This step of the workflow collects the ionisation energy, band gap and electron affinity of 6 films that contain oxygen, each calculated with vdW-DF-cx using SIESTA. The crystal structures used here were relaxed beforehand with PBEsol.

| crystal | crystal structure | film | ionisation energy (eV) | band gap (eV) | electron affinity (eV) |
|---|---|---|---|---|---|
| MgZnO2(010) | C2/m | 7.5 Å | 4.4 | 0.95 | 3.5 |
| LiNbO3(11-20) | R3c | 10.3 Å | 6.9 | 3.04 | 3.8 |
| InAgO2(11-20) | R-3m | 8.2 Å | 5.1 | 0.51 | 4.6 |
| TaVO5(010) | P2_1/m | 3.7 Å | 6.6 | 1.81 | 4.8 |
| SiO2(0001) | P3_221 | 5.5 Å | 8.4 | 3.50 | 4.9 |
| Li2NbBiO6(11-20) | R-3 | 10.4 Å | 7.1 | 0.84 | 6.3 |

The ionisation energy ranges from 4.4 eV for MgZnO2(010) to 8.4 eV for SiO2(0001). As a general tendency, the electron affinity and the ionisation energy rise together: crystals whose electron affinity is larger usually have a higher ionisation energy. One exception is InAgO2(11-20) compared with LiNbO3(11-20): its electron affinity is larger, 4.6 eV against 3.8 eV, but its ionisation energy of 5.1 eV is lower than the 6.9 eV of LiNbO3(11-20).